We calculated the mean nearest-neighbour distance and density of 12 crystals that contain tantalum. The method was PBEsol, and the program was Quantum ESPRESSO. The results are in the table. The mean atomic mass was not a result of the calculations. It followed from the formula.

| crystal | structure | mean nearest-neighbour distance (Å) | mean atomic mass (u) | density (g/cm³) |
|---|---|---|---|---|
| TiTaNbRu3 | P4mm | 2.654 | 104.16 | 11.502 |
| HfTa2C3 | P-3m1 | 2.237 | 96.07 | 14.086 |
| Ta3NbW2C6 | P-62m | 2.217 | 89.63 | 13.604 |
| Ta3NbC4 | I4/mmm | 2.216 | 85.47 | 12.954 |
| ZrTa2C3 | I4/mmm | 2.222 | 81.53 | 11.815 |
| LiTaCu2Se4 | P-42m | 2.445 | 78.86 | 5.472 |
| TaWMo2C4 | P3m1 | 2.186 | 75.59 | 11.995 |
| TaNb5N6 | Imm2 | 2.210 | 60.79 | 9.489 |
| Ta2VMoO6 | R3 | 2.023 | 60.48 | 9.366 |
| La2Ta2O9 | C2/m | 2.004 | 60.29 | 6.827 |
| NaTa2O6 | Fd-3m | 2.110 | 53.43 | 5.600 |
| TaAlO4 | I4_1md | 1.903 | 45.32 | 7.337 |

Of all the crystals, TiTaNbRu3 reached the largest mean nearest-neighbour distance: 2.654 Å. TaAlO4 had the smallest mean nearest-neighbour distance: 1.903 Å. We saw a tendency in the table. Where the mean nearest-neighbour distance was larger, the mean atomic mass was mostly higher too. The tendency failed for LiTaCu2Se4 and Ta3NbW2C6. LiTaCu2Se4 had a larger mean nearest-neighbour distance (2.445 Å against 2.217 Å). But its mean atomic mass of 78.86 u was lower than the 89.63 u of Ta3NbW2C6. The mean nearest-neighbour distance was almost equal for Ta3NbW2C6 (2.217 Å) and TaNb5N6 (2.210 Å). The mean atomic mass was not: 89.63 u and 60.79 u.

The results did not tell us which crystals can be made. Some of them exist only on paper.